For 11 crystals of four elements, the band gaps were calculated with M06-SX, using VASP 6.6.1, and the results are collected in the table. Structural relaxation was not part of these runs. It had been done before, with r2SCAN. No calculation enters the mean atomic mass, which follows from the composition given by each formula.

```
crystal       structure  band gap (eV)  mean atomic mass (u)
In3AgP2Se2        P-4m2           1.05                  84.0
Be2AlCuS4         I-42m           3.70                  29.6
Zn3CdTe2Se2        P3m1           0.93                  90.2
MgZn3Te2Se2        P3m1           1.53                  79.2
CdPbAsP      I2_12_12_1           0.00                 106.4
Na2Al2SeS3           C2           4.65                  34.4
Al3CuP2Se2        P-4m2           2.13                  45.5
CuAg2AsS4          Ama2           0.00                  60.3
WMoSiGe3           Amm2           0.00                  87.6
In4SeC2S            I-4           1.41                  74.3
Zn3HgTe2Se2        P3m1           0.54                 101.2
```

Splitting the table into the 3 crystals that contain aluminium and the rest gives mean band gap values of 3.49 eV and 0.68 eV. Crystals with a larger band gap tend to have a lower mean atomic mass. Compare In3AgP2Se2 with CuAg2AsS4: although In3AgP2Se2 has the larger band gap, 1.05 eV as opposed to 0.00 eV, its mean atomic mass (84.0 u) is higher than that of CuAg2AsS4 (60.3 u).